We calculated the lattice parameter a, density and formation energy for 17 crystals of space group P3m1 that contain nitrogen with r2SCAN+D3(BJ) in VASP 6.6.1. The results are given in the table. The mean atomic mass in the table was not a result of the calculations but followed directly from the formula.

```
crystal,mean atomic mass (u),a (Å),density (g/cm³),formation energy (eV/atom)
Ga2SbAsN2,60.7,3.78,5.928,0.149
Ga2InAsN2,59.5,3.55,6.110,-0.186
ZnSnN2,53.0,3.38,6.523,-0.060
Ga8P3N5,45.0,3.22,4.517,0.018
Ga2As3P4N3,44.2,3.21,2.643,0.357
ZnGeN2,41.5,3.17,5.979,-0.188
Al2As3P4N3,37.1,3.18,2.267,0.197
In3B5N8,31.9,2.64,4.675,0.080
MgGeN2,31.2,3.20,4.374,-0.595
AlIn2B3N6,31.1,2.71,4.772,-0.060
ZnSiN2,30.4,3.03,4.867,-0.705
Al3B3As2N4,26.6,2.95,3.409,-0.197
AlB3As2N6,24.4,2.65,3.797,-0.254
AlGa2B3N6,23.6,2.63,3.969,-0.385
InB5N6,21.1,2.54,3.312,-0.679
Sc3B5N8,18.8,2.67,3.118,-0.542
Al3B5N8,15.4,2.62,2.546,-0.678
```

At one end of the range stood Ga2SbAsN2, with a lattice parameter a of 3.78 Å, the largest lattice parameter a in the table. At the other end stood InB5N6, with 2.54 Å. As a rule, though not without exceptions, the crystals with the larger lattice parameter a were also those with the higher mean atomic mass. For Al3B3As2N4 compared with In3B5N8, the tendency was reversed. The lattice parameter a was 2.95 Å against 2.64 Å, while the mean atomic mass was 26.6 u against 31.9 u, so Al3B3As2N4 had the larger lattice parameter a and still the lower mean atomic mass. The series ZnSiN2 3.03 Å, ZnGeN2 3.17 Å, ZnSnN2 3.38 Å replaced a single element by the next one down its group, and each replacement raised the lattice parameter a. Taking only the 8 crystals that contain boron, we obtained a mean lattice parameter a of 2.68 Å, compared with 3.30 Å for all others.